**Calculated band gap, mean nearest-neighbour distance and electron affinity for films with (11-20) faces**

We report the band gap, mean nearest-neighbour distance and electron affinity of 8 films with (11-20) faces. All values were computed with PBE in the unnamed code.

```
crystal            crystal structure    film  band gap (eV)  mean nearest-neighbour distance (Å)  electron affinity (eV)
MgZn3Se2S2(11-20)               P3m1   4.0 Å           2.86                                 2.33                    3.28
MgZnSeS(11-20)                  P3m1  10.1 Å           2.44                                 2.40                    3.59
Zn3CdS4(11-20)                  P3m1   7.8 Å           2.27                                 2.32                    3.91
CuInS2(11-20)               P6_3/mmc   7.9 Å           1.56                                 2.25                    4.21
Li2NbBiO6(11-20)                 R-3   5.3 Å           1.12                                 1.95                    5.62
Li4CdP2(11-20)                  R-3m   8.7 Å           1.06                                 2.44                    3.18
HgSnCO(11-20)                    R3m   7.2 Å           0.67                                 2.04                    4.67
MgZn3O4(11-20)                  R-3m   6.1 Å           0.50                                 2.01                    4.58
```

The mean nearest-neighbour distance reaches its maximum of 2.44 Å for Li4CdP2(11-20). Its minimum, 1.95 Å, belongs to Li2NbBiO6(11-20). A larger mean nearest-neighbour distance usually goes with a smaller electron affinity in this set. MgZnSeS(11-20) and MgZn3Se2S2(11-20) form an exception. MgZnSeS(11-20) leads in mean nearest-neighbour distance, with 2.40 Å against 2.33 Å. Its electron affinity is larger nonetheless, with 3.59 eV against 3.28 eV.